The table below lists formation energy, maximum zone-centre phonon frequency without LO shift, Young's modulus and bulk modulus for 14 crystals that contain molybdenum, calculated with PET-MAD-S 1.6 in UPET 0.3.1.

```
crystal,structure,formation energy (eV/atom),"max. phonon at Γ, no LO shift (cm⁻¹)",Young's modulus (GPa),bulk modulus (GPa)
TaMoC2,C2/m,-0.33,682.33,344.0,270.31
Ti3Al2Mo3C4,P-3m1,-0.57,634.06,262.7,161.78
Ta2Nb2MoC5,R-3m,-0.56,605.39,331.5,260.79
HfW2MoN4,P-3m1,-0.62,575.37,471.6,312.41
NbMoN2,Cm,-0.85,570.62,453.4,287.83
TaMoC2,P4/mmm,-0.31,524.60,316.9,282.94
NbMo2Si6,C2/m,-0.45,404.46,361.0,173.08
MoSi2,P6_222,-0.43,402.21,321.1,169.00
Mo2Si3Ge,Amm2,-0.35,396.73,395.0,183.66
VMoSi3Ge,Amm2,-0.31,378.35,364.6,176.66
Ga2Mo,P6_3/mmc,0.27,366.30,136.2,137.39
HfNbW2Mo2,Imm2,-0.06,318.91,207.0,192.54
NbWMo2,Cmm2,-0.03,219.17,226.8,178.59
TaMo6,Fmmm,-0.03,214.16,243.0,173.67
```

The formation energy of Ga2Mo is the highest in the set (0.27 eV/atom), and that of NbMoN2 is the lowest (-0.85 eV/atom). As maximum zone-centre phonon frequency without LO shift goes up, formation energy mostly goes down: entries with a higher maximum zone-centre phonon frequency without LO shift usually show a lower formation energy. The tendency breaks for TaMoC2 (C2/m) and NbMoN2. Although the maximum zone-centre phonon frequency without LO shift of TaMoC2 (C2/m) (682.33 cm⁻¹) is higher than that of NbMoN2 (570.62 cm⁻¹), the formation energy of TaMoC2 (C2/m) (-0.33 eV/atom) is higher than that of NbMoN2 (-0.85 eV/atom).